# A table of crystals of 5 elements with their band gap and effective electron mass

We list below the band gap and effective electron mass of 10 crystals of 5 elements. None of these numbers is measured: all come from PBE calculations run in SIESTA 5.4.2. The crystal structures used here had been relaxed beforehand with PBEsol.

```
crystal                band gap (eV)  electron mass (mₑ)
Al3In3SbAs3P2 (P31m)             0.9               0.081
Zn4Cd6TeSe3S6 (P1)               1.2               0.119
Ba3SrZr2Pb2O12 (I4mm)            0.5               0.208
HfSiGeSnO8 (Imm2)                1.8               0.298
ZrHfGeSnO8 (Pmmm)                1.2               0.319
BaSrZrPbO6 (F-43m)               2.3               0.365
LaScAlBiO6 (R3)                  2.9               0.490
HfSiGeSnO8 (C2)                  3.4               0.725
LiMg2Ag3C4O12 (P1)               1.9               0.747
Sc2TaNbGe4O16 (C2)               2.9               2.800
```

The effective electron mass ranges from 0.081 mₑ for Al3In3SbAs3P2 up to 2.800 mₑ for Sc2TaNbGe4O16. On the whole, the band gap is larger where the effective electron mass is larger, although this is a tendency and not a strict rule. LiMg2Ag3C4O12 and LaScAlBiO6 go against this. Although LiMg2Ag3C4O12 has the larger effective electron mass of the two (0.747 mₑ and 0.490 mₑ), its band gap of 1.9 eV is smaller than the 2.9 eV of LaScAlBiO6.